This table brings together 9 crystals of space group I-42m that contain tellurium and their lattice parameter a and density. The numbers come from PBEsol calculations run in GPAW. Keep in mind that the mean atomic mass column is taken from the formula, not from the calculations.

| crystal | mean atomic mass (u) | a (Å) | density (g/cm³) |
|---|---|---|---|
| Cd4TeSeS2 | 90 | 6.0471 | 5.42 |
| CdCu2SiTe4 | 97 | 6.0837 | 5.93 |
| AlCd2CuTe4 | 103 | 6.2035 | 5.68 |
| AlCd2AuTe4 | 120 | 6.3301 | 6.30 |
| AlCd2AgTe4 | 109 | 6.3712 | 5.68 |
| AlAgHg2Te4 | 131 | 6.3875 | 6.77 |
| ZnCdHg2Te4 | 136 | 6.3906 | 6.96 |
| In4GeSb2Te | 113 | 6.4202 | 5.65 |
| MgHg3Te4 | 142 | 6.4910 | 6.90 |

If you sort the crystals by mean atomic mass, the lattice parameter a generally climbs along with it, if not at every single step. AlAgHg2Te4 goes against this: its mean atomic mass is higher than that of In4GeSb2Te (131 u against 113 u), yet its lattice parameter a is smaller (6.3875 Å against 6.4202 Å). If we split the table, the 6 crystals that contain cadmium come to a mean lattice parameter a of 6.2377 Å, against 6.4329 Å for all others. With only one element changing down its group, the lattice parameter a wanders up and down: AlCd2CuTe4 6.2035 Å, AlCd2AgTe4 6.3712 Å, AlCd2AuTe4 6.3301 Å. No crystal here goes above the lattice parameter a of MgHg3Te4, which is 6.4910 Å, or below that of Cd4TeSeS2, which is 6.0471 Å.